Computed minimum optical phonon frequency, elastic constant C13 and Young's modulus for crystals of four elements

All entries in the table come from r2SCAN calculations in the unnamed code and give the minimum optical phonon frequency, elastic constant C13 and Young's modulus of 7 crystals of four elements.

```
crystal,structure,min. optical phonon at Γ (cm⁻¹),C13 (GPa),Young's modulus (GPa)
Zr2HfCN2,I4/mmm,159.58,115.2,444.50
Al3CoNiRu,P4mm,143.54,123.9,301.39
ZrTi2TaN4,P4mm,125.18,132.5,420.56
CaCoNiSn2,I-4m2,57.04,59.0,66.99
LaSc2S4Cl,P4/mmm,48.51,36.1,47.91
Na4MgTe2Cl2,I4/mmm,45.80,17.4,39.46
YSc2InAs4,I4/mmm,26.35,43.0,120.04
```

- Values of minimum optical phonon frequency range from 26.35 cm⁻¹ for YSc2InAs4 to 159.58 cm⁻¹ for Zr2HfCN2.
- In most cases, the higher the Young's modulus, the higher the minimum optical phonon frequency.
- Exceptions exist. One is YSc2InAs4, whose Young's modulus of 120.04 GPa is higher than the 47.91 GPa of LaSc2S4Cl, while its minimum optical phonon frequency of 26.35 cm⁻¹ is lower than the 48.51 cm⁻¹ of LaSc2S4Cl.